## Tabulated mean nearest-neighbour distance, lattice parameter b and formation energy of crystals of space group Immm that contain carbon

Listed below are 6 crystals of space group Immm that contain carbon together with their mean nearest-neighbour distance, lattice parameter b and formation energy, as calculated with PET-OMAD-S using UPET 0.3.1.

| crystal | mean nearest-neighbour distance (Å) | b (Å) | formation energy (eV/atom) |
|---|---|---|---|
| Zr3CN2 | 2.29 | 4.587 | -1.679 |
| Ti2Nb3CN4 | 2.14 | 4.309 | -1.361 |
| Hf2TiC3 | 2.23 | 4.526 | -0.941 |
| Zr2TiC3 | 2.25 | 4.571 | -0.871 |
| Ti2VC3 | 2.10 | 4.232 | -0.816 |
| Ta2VC3 | 2.15 | 4.361 | -0.600 |

With 2.29 Å, the mean nearest-neighbour distance of Zr3CN2 is the largest in the table. That of Ti2VC3, 2.10 Å, is the smallest. Arranging the crystals by lattice parameter b gives the same sequence as arranging them by mean nearest-neighbour distance.